Ionisation energy and band gap in a set of films with (001) faces

For 8 films with (001) faces, the table lists the ionisation energy and band gap as computed with PBEsol. I ran all calculations in SIESTA. The geometries come from an earlier relaxation with PBE, not from the method used for the properties.

```
crystal      crystal structure                     film  ionisation energy (eV)  band gap (eV)
SrLaI4(001)               C2/c                    6.2 Å                    2.98           0.47
NaSb(001)               P2_1/c                   11.2 Å                    3.25           0.79
LuNbO4(001)               P2_1                   16.0 Å                    3.73           2.74
SrS(001)                     –  12 Å, Sr at the surface                    4.16           2.54
Y2HfO5(001)               Cmcm                   16.3 Å                    4.23           3.60
Ge(001)                diamond         13.0 Å, H-capped                    4.58           0.65
PbSeO3(001)             P2_1/m                   19.2 Å                    5.70           2.92
Li2CO3(001)               C2/c                    5.8 Å                    6.09           5.21
```

- Crystals with a higher ionisation energy tend to have a larger band gap as well.
- Compare Ge(001) and LuNbO4(001). The ionisation energy of Ge(001) is higher (4.58 eV against 3.73 eV), but its band gap is smaller (0.65 eV against 2.74 eV), contrary to the tendency.
- Li2CO3(001) shows the highest ionisation energy in the table, 6.09 eV, while SrLaI4(001) shows the lowest, 2.98 eV.
- Among the crystals, 4 contain oxygen. Their mean ionisation energy is 4.94 eV, compared with 3.74 eV for the others.